### Band gap and surface energy calculated for films that contain selenium

For 8 films that contain selenium we calculated the band gap and surface energy with PBE, using the unnamed code. The results are collected in the table below.

```
crystal,crystal structure,film,band gap (eV),surface energy (J/m²)
AgSe(110),zinc blende,6.3 Å,0.00,0.303
Pb2SeS(110),P4mm,15.3 Å,0.79,0.189
Pb5Se3S2(110),C2/m,16.4 Å,0.94,0.306
Cd2Hg2SeS3(11-20),P3m1,4.3 Å,1.77,0.156
K2Au2GeSe4(010),Fddd,7.0 Å,1.81,0.141
MgCdSe2(11-20),R3m,10.8 Å,1.81,0.352
Zn4Te2SeS(010),Cm,6.3 Å,1.91,0.273
MgZn3Se2S2(11-20),P3m1,10.0 Å,2.17,0.306
```

No clear relationship between the band gap and the surface energy is apparent in this table.